### Films with (111) faces: density of states near the Fermi level and mean nearest-neighbour distance

The table lists the density of states near the Fermi level and mean nearest-neighbour distance of 11 films with (111) faces. All values were calculated with PBEsol in Quantum ESPRESSO 7.5.

```
crystal         crystal structure                     film  DOS within 0.2 eV of the Fermi level (states/eV per atom)  mean nearest-neighbour distance (Å)
Sc3Zr3Al2(111)                  –  10 Å, Zr at the surface                                                      1.335                               2.9614
In2Pt3Sn4(111)                  –  11 Å, In at the surface                                                      0.448                               2.7525
Cu(111)                       fcc                    4.1 Å                                                      0.360                               2.5060
Rb2SbBr6(111)               Fm-3m                    6.1 Å                                                      0.326                               2.8671
NiSi2(111)               fluorite                    9.3 Å                                                      0.337                               2.3055
Ir(111)                       fcc                   13.3 Å                                                      1.103                               2.6803
RuGe2(111)                      –  14 Å, Ge at the surface                                                      0.648                               2.4877
Co(111)                       fcc                    6.0 Å                                                      1.219                               2.4272
Zr(111)                       fcc                   10.3 Å                                                      1.582                               3.0455
Li2Au3Hg3(111)                  –   9 Å, Hg at the surface                                                      0.187                               2.7792
Nb(111)                       bcc                    5.7 Å                                                      0.880                               2.6154
```

Knowing the mean nearest-neighbour distance of a crystal here does not help predict its density of states near the Fermi level. The highest density of states near the Fermi level belongs to Zr(111) (1.582 states/eV per atom). The lowest density of states near the Fermi level belongs to Li2Au3Hg3(111) (0.187 states/eV per atom).